### Mean nearest-neighbour distance and formation energy of crystals of three elements from calculation

In a series of unnamed-code calculations with HSE06, the mean nearest-neighbour distance and formation energy were determined for 10 crystals of three elements, and the table summarizes the outcome. The column giving the mean atomic mass is determined by the formula of each crystal rather than by the calculations.

```
crystal            mean atomic mass (u)  mean nearest-neighbour distance (Å)  formation energy (eV/atom)
TiTa2W (Heusler)                 148.40                                2.808                        0.01
SrGa2Ir3 (P6/mmm)                133.95                                2.649                       -0.55
ZrHf2N (Cmmm)                    115.55                                2.231                       -0.99
HfNiGe (P6_3mc)                  103.27                                2.490                       -0.82
Hf4CN3 (I4/mmm)                   96.00                                2.257                       -1.65
Ti2CuW (P4/mmm)                   85.78                                2.697                        0.00
Ba3GaO5 (I4/mcm)                  62.41                                2.231                       -2.24
Ti2Nb4C3 (P-3m1)                  55.93                                2.158                       -0.68
Cu2GeO3 (Cm)                      41.29                                1.825                       -0.83
Ca2Ge3O8 (C2/m)                   32.77                                1.934                       -2.23
```

Within the table, TiTa2W has the largest mean nearest-neighbour distance, at 2.808 Å, while Cu2GeO3 has the smallest, at 1.825 Å. Crystals with a higher mean atomic mass tend to have a larger mean nearest-neighbour distance as well, although the trend is not strict. Not all crystals follow the trend, as ZrHf2N and Ti2CuW show. The mean atomic mass is higher for ZrHf2N (115.55 u versus 85.78 u), but the mean nearest-neighbour distance of ZrHf2N, 2.231 Å, is smaller than that of Ti2CuW, 2.697 Å.